In the table, 15 films with (001) faces appear with their mean nearest-neighbour distance and surface energy. Each value was calculated with PET-OMat-S in UPET 0.3.1.

| crystal | crystal structure | film | mean nearest-neighbour distance (Å) | surface energy (J/m²) |
|---|---|---|---|---|
| SnTe(001) | rock salt | 12.6 Å | 2.99 | 0.1 |
| PbTe(001) | rock salt | 9.8 Å | 3.19 | 0.2 |
| MoSBr(001) | F-43m | 10.1 Å | 2.47 | 0.2 |
| KNaTe(001) | Pnma | 18.7 Å | 3.23 | 0.3 |
| PdSbSe(001) | P2_13 | 9.5 Å | 2.62 | 0.4 |
| YSb(001) | rock salt | 18.3 Å | 3.07 | 0.5 |
| NiAuSn(001) | I4/mmm | 6.3 Å | 2.68 | 0.5 |
| Mg2AgSn2(001) | I4_1/amd | 10.5 Å | 2.86 | 0.6 |
| Ti3Te4(001) | C2/m | 12.4 Å | 2.68 | 0.8 |
| LaC2(001) | I4/mmm | 16.3 Å | 1.72 | 0.9 |
| NiAs2(001) | Pnnm | 7.1 Å | 2.29 | 1.0 |
| Sc2AlN3(001) | Cmcm | 4.3 Å | 2.06 | 1.0 |
| Ta2CoO6(001) | P4_2/mnm | 4.5 Å | 1.88 | 2.5 |
| MnFe2(001) | Fmmm | 11.9 Å | 2.43 | 2.5 |
| VNi2(001) | Immm | 15.0 Å | 2.50 | 2.5 |

The largest mean nearest-neighbour distance in the table belonged to KNaTe(001), at 3.23 Å, while LaC2(001) had the smallest mean nearest-neighbour distance, at 1.72 Å. Crystals with a larger mean nearest-neighbour distance mostly had a lower surface energy, though the tendency was not strict. One exception was Mg2AgSn2(001). Its mean nearest-neighbour distance of 2.86 Å was larger than the 2.47 Å of MoSBr(001), but its surface energy of 0.6 J/m² was higher than the 0.2 J/m² of MoSBr(001). We also recorded an exception for MnFe2(001) against LaC2(001). With mean nearest-neighbour distance values of 2.43 Å and 1.72 Å, MnFe2(001) was the one with the larger mean nearest-neighbour distance, but its surface energy (2.5 J/m²) was higher than that of LaC2(001) (0.9 J/m²). For MoSBr(001) and VNi2(001), the mean nearest-neighbour distance hardly differed (2.47 Å against 2.50 Å), yet the surface energy was 0.2 J/m² for the first and 2.5 J/m² for the second.